Formation energy, Young's modulus and lattice parameter a for a set of crystals of space group P3

The table lists formation energy, Young's modulus and lattice parameter a for 6 crystals of space group P3, calculated with SevenNet-0 in SevenNet. The mean atomic mass is not a calculated result but follows from the formula.

| crystal | formation energy (eV/atom) | Young's modulus (GPa) | mean atomic mass (u) | a (Å) |
|---|---|---|---|---|
| Ta2NbN3 | −0.956 | 221 | 82.80 | 5.231 |
| Ta3NbCr2N6 | −0.717 | 161 | 68.65 | 5.104 |
| Ta3NbCr2C6 | 0.026 | 145 | 67.65 | 5.168 |
| TiTa3Cr2C6 | −0.042 | 124 | 63.90 | 5.117 |
| Ta3Cr2WC6 | 0.041 | 104 | 75.23 | 5.130 |
| Si2Sb3AsO14 | −1.533 | 59 | 36.02 | 5.086 |

The Young's modulus is highest for Ta2NbN3 (221 GPa) and lowest for Si2Sb3AsO14 (59 GPa). A higher Young's modulus generally goes with a higher mean atomic mass here, though not in every case.

An exception: Ta3NbCr2C6 has a higher Young's modulus than Ta3Cr2WC6 (145 GPa against 104 GPa), yet its mean atomic mass is lower (67.65 u against 75.23 u). Averaged over the 3 crystals that contain niobium, the Young's modulus is 176 GPa, against 96 GPa for the rest.